This table lists 10 iron-doped crystals with their maximum atomic spin moment, density of states near the Fermi level and substitution energy. All values were calculated with PBE+D3(BJ) in VASP.

| crystal | crystal structure | defect | max. spin moment of an atom (μB) | DOS within 0.4 eV of the Fermi level (states/eV per atom) | substitution energy (eV) |
|---|---|---|---|---|---|
| TaMo3S8 | P-6m2 | Fe-doped, cell of 36 atoms | 1.1 | 0.30 | 2.8 |
| NbW2MoS8 | P-6m2 | Fe-doped, cell of 36 atoms | 1.2 | 0.32 | 2.7 |
| VW2MoS8 | Pmm2 | Fe-doped, cell of 24 atoms | 1.3 | 0.38 | 2.6 |
| ZrNbMo2S8 | P3m1 | Fe-doped, cell of 36 atoms | 1.3 | 0.39 | 2.8 |
| TiNbMo2S8 | P3m1 | Fe-doped, cell of 36 atoms | 1.2 | 0.42 | 2.8 |
| VWS4 | P-6m2 | Fe-doped, cell of 24 atoms | 1.3 | 0.45 | 2.5 |
| TaMoSe2S2 | P-6m2 | Fe-doped, cell of 24 atoms | 1.2 | 0.46 | 2.0 |
| TaWS4 | P-6m2 | Fe-doped, cell of 24 atoms | 1.4 | 0.48 | 2.6 |
| NbMoSe2S2 | P-6m2 | Fe-doped, cell of 24 atoms | 1.1 | 0.49 | 1.9 |
| NbWSe2S2 | P3m1 | Fe-doped, cell of 24 atoms | 1.5 | 0.50 | 1.4 |

Sorting by density of states near the Fermi level brings out a trend: the substitution energy is mostly lower where the density of states near the Fermi level is higher, even if not in every case. Against this tendency, Fe-doped ZrNbMo2S8 has a higher density of states near the Fermi level than Fe-doped NbW2MoS8 (0.39 states/eV per atom against 0.32 states/eV per atom) but a higher substitution energy (2.8 eV against 2.7 eV). In the comparison of Fe-doped TiNbMo2S8 with Fe-doped VW2MoS8, the tendency breaks down as well. The density of states near the Fermi level is higher for Fe-doped TiNbMo2S8 (0.42 states/eV per atom) than for Fe-doped VW2MoS8 (0.38 states/eV per atom), but the substitution energy of Fe-doped TiNbMo2S8, 2.8 eV, is higher than the 2.6 eV found for Fe-doped VW2MoS8. Averaged over the 3 crystals that contain selenium, the substitution energy is 1.8 eV, against 2.7 eV for the rest. Defect energies refer to atoms exchanged with the pure elements, and every defect is neutral.